Crystals of four elements: effective electron mass and band gap

The table lists the effective electron mass and band gap of 15 crystals of four elements. All values were calculated with PBE in VASP. The structures used here come from an earlier relaxation with LDA.

```
crystal      structure  electron mass (mₑ)  band gap (eV)
YScInN3           C2/m                0.30           1.00
ScNbCo2Sb2         R3m                1.76           0.95
NaAlSeS            R3m                0.38           1.78
Sc2AlInO6           R3                0.49           3.82
MgZn3Hg2Se6       P31m                0.08           0.71
Li2S3N2O3           C2                1.18           0.36
BeGaAgS3           P-1                0.24           2.06
Al4GaInN6         P3m1                0.33           1.56
Hf2SiGeO8          I-4                1.22           4.64
SiSnPbO6            P2                0.52           1.66
Sr2HfPbO6        Fm-3m                0.34           3.03
TiSnPb2O6         Pmm2                0.76           2.47
Sc2AlInN4         Pmm2                0.54           1.24
SiGeSnO6            P2                0.49           3.12
AlGaSbAs          P3m1                0.15           0.41
```

ScNbCo2Sb2 has the largest effective electron mass in the table, 1.76 mₑ. The smallest effective electron mass belongs to MgZn3Hg2Se6, with 0.08 mₑ. The band gap and the effective electron mass show no clear relation in this table. Now group the crystals. Those that contain gallium number 3. Their effective electron mass averages 0.24 mₑ, against 0.67 mₑ for the others.

Keep in mind that PBE usually gives band gaps smaller than the measured values. Keep in mind that calculations of this kind cannot tell us whether every crystal here can be made. Some are known only on paper.